For 7 molybdenum-doped crystals that contain iron, the change in volume per atom and distance to the site's neighbours were calculated with PBE. The calculations were run in VASP, and the results are collected in the table below.

```
crystal,crystal structure,defect,change in volume (%),mean distance to neighbours (Å)
ZrFePdSi2,I-4m2,"Mo-doped, cell of 25 atoms",-1.375,3.035
NbAlFe2,Heusler,"Mo-doped, cell of 32 atoms",-0.483,2.521
Fe3Re,P6_3/mmc,"Mo-doped, cell of 24 atoms",0.335,2.546
VFeO4,Cmcm,"Mo-doped, cell of 36 atoms",1.549,1.783
HfFe2,cubic Laves,"Mo-doped, cell of 24 atoms",1.674,2.517
BaFeCoAs2,I-4m2,"Mo-doped, cell of 25 atoms",2.052,2.450
FeB4,Pnnm,"Mo-doped, cell of 40 atoms",2.508,2.226
```

The distance to the site's neighbours and the change in volume per atom tend to move in opposite directions. The tendency does not hold for Mo-doped BaFeCoAs2 and Mo-doped VFeO4. Of the two, Mo-doped BaFeCoAs2 has the larger distance to the site's neighbours, at 2.450 Å compared with 1.783 Å. Its change in volume per atom, however, is larger: 2.052 % compared with 1.549 %. With distances to the site's neighbours of 2.521 Å and 2.517 Å, Mo-doped NbAlFe2 and Mo-doped HfFe2 are close in distance to the site's neighbours. In change in volume per atom they are far apart, at -0.483 % and 1.674 %. The change in volume per atom ranges from -1.375 % for Mo-doped ZrFePdSi2 to 2.508 % for Mo-doped FeB4.